Crystals that contain germanium: volume per atom, density of states near the Fermi level and formation energy

For 11 crystals that contain germanium, we calculated the volume per atom, density of states near the Fermi level and formation energy with PBEsol as implemented in GPAW.

| crystal | volume per atom (Å³) | DOS within 0.2 eV of the Fermi level (states/eV per atom) | formation energy (eV/atom) |
|---|---|---|---|
| Ge4SnPb3 (P-43m) | 30.638 | 0.135 | 0.2059 |
| Ge3Pb (P-6m2) | 26.982 | 0.163 | 0.1809 |
| NbSi4Ge2C3 (P3m1) | 13.713 | 0.389 | 0.0992 |
| Mn3Ge (Pm-3n) | 11.256 | 1.401 | -0.0699 |
| CoGe (Pnma) | 12.742 | 0.740 | -0.2812 |
| HfMoGe (I4mm) | 16.864 | 0.440 | -0.3370 |
| Mn2SiGe (P2_1) | 11.904 | 0.684 | -0.3460 |
| Sc3GeSn (Pm-3m) | 24.334 | 0.566 | -0.4326 |
| Ni2PtIrSi2Ge2 (Pm) | 13.870 | 0.261 | -0.5021 |
| Pt2SiGe (Pmma) | 15.069 | 0.165 | -0.5296 |
| Hf2Ti2Si3Ge (Pm) | 16.018 | 0.321 | -0.7953 |

The volume per atom is largest for Ge4SnPb3 and smallest for Mn3Ge. The density of states near the Fermi level mostly decreases as the volume per atom increases, so a larger volume per atom usually means a lower density of states near the Fermi level. Sc3GeSn and Ni2PtIrSi2Ge2 run against this tendency. Sc3GeSn has the larger volume per atom of the two (24.334 Å³ against 13.870 Å³), yet its density of states near the Fermi level is higher (0.566 states/eV per atom against 0.261 states/eV per atom). For the 5 crystals that contain silicon, the mean volume per atom is 14.115 Å³. The remaining crystals average 20.469 Å³.